We calculated the density and mean nearest-neighbour distance for 7 crystals of space group P3m1 that contain nitrogen and collected the results in the table below. The method was vdW-DF, and the program was SIESTA. Unlike the other columns, the mean atomic mass needed no calculation. We worked it out from the formula.

```
crystal,density (g/cm³),mean atomic mass (u),mean nearest-neighbour distance (Å)
Ta2Nb4C3N3,9.904,67.63,2.228
Nb4Mo2C3N3,8.027,53.46,2.210
Zr2Nb4C3N3,7.375,52.68,2.257
GaInN2,6.008,53.14,2.055
ZrNbN2,5.958,53.04,2.075
AlBN2,3.200,16.45,1.664
Al2PN,2.599,24.74,2.060
```

Next we compared the density with the mean nearest-neighbour distance. Crystals with a higher density mostly had a larger mean nearest-neighbour distance as well, though not in every case. The trend breaks for Ta2Nb4C3N3 and Zr2Nb4C3N3. Although the density of Ta2Nb4C3N3 is higher (9.904 g/cm³, compared with 7.375 g/cm³ for Zr2Nb4C3N3), the mean nearest-neighbour distance of Ta2Nb4C3N3 is smaller (2.228 Å, compared with 2.257 Å). Of all the crystals, Zr2Nb4C3N3 had the largest mean nearest-neighbour distance (2.257 Å), while AlBN2 had the smallest (1.664 Å). These results did not show whether each of the crystals can be made in practice, and some of them exist only on paper.